VASP 6.6.1 calculations at the PBEsol level were carried out for 7 films that contain antimony, and the resulting maximum atomic spin moment and work function are tabulated below. The calculations were performed on structures previously relaxed at the PBE level.

```
crystal          crystal structure                    film  max. spin moment of an atom (μB)  work function (eV)
Fe2CuAuSb2(001)                  –  8 Å, Sb at the surface                              2.78                4.23
MnCrAlSb(001)                 P2_1                   9.9 Å                              3.46                4.25
FeSb2(001)                    Pnnm                   8.3 Å                              2.30                4.36
FeSb(11-20)              NiAs type                   8.0 Å                              2.33                4.54
MnNiSb(110)           half-Heusler                  10.4 Å                              3.80                4.55
CrSb(11-20)              NiAs type                   6.0 Å                              3.42                4.56
Cr3SbP2(001)                     –  9 Å, Sb at the surface                              1.96                4.71
```

The values in the table give no indication of a clear link between the work function and the maximum atomic spin moment. The largest maximum atomic spin moment in the table is found for MnNiSb(110) (3.80 μB), the smallest for Cr3SbP2(001) (1.96 μB).